Computed bulk modulus, elastic constant C44 and lattice parameter a of crystals of space group P6/mmm that contain tin

We calculated the bulk modulus, elastic constant C44 and lattice parameter a of 6 crystals of space group P6/mmm that contain tin with SevenNet-l3i5, using SevenNet 0.13.0, and the results are collected in the table.

| crystal | bulk modulus (GPa) | C44 (GPa) | a (Å) |
|---|---|---|---|
| Ni3CuSn2 | 119.63 | 39.74 | 5.160 |
| FeCoSn2 | 112.79 | 36.00 | 5.295 |
| InNi3Sn2 | 110.14 | 33.54 | 5.354 |
| Ni3AuSn2 | 119.72 | 32.53 | 5.292 |
| Ni3Sn2Sb | 107.75 | 26.84 | 5.386 |
| FePdSn2 | 99.35 | 20.51 | 5.523 |

The highest elastic constant C44 in the table belongs to Ni3CuSn2, at 39.74 GPa, and the lowest to FePdSn2, at 20.51 GPa. As a rule, though not a strict one, the crystals with a higher elastic constant C44 are those with a smaller lattice parameter a. FeCoSn2 does not fit this tendency: its elastic constant C44 is higher than that of Ni3AuSn2 (36.00 GPa against 32.53 GPa), yet its lattice parameter a is larger (5.295 Å against 5.292 Å).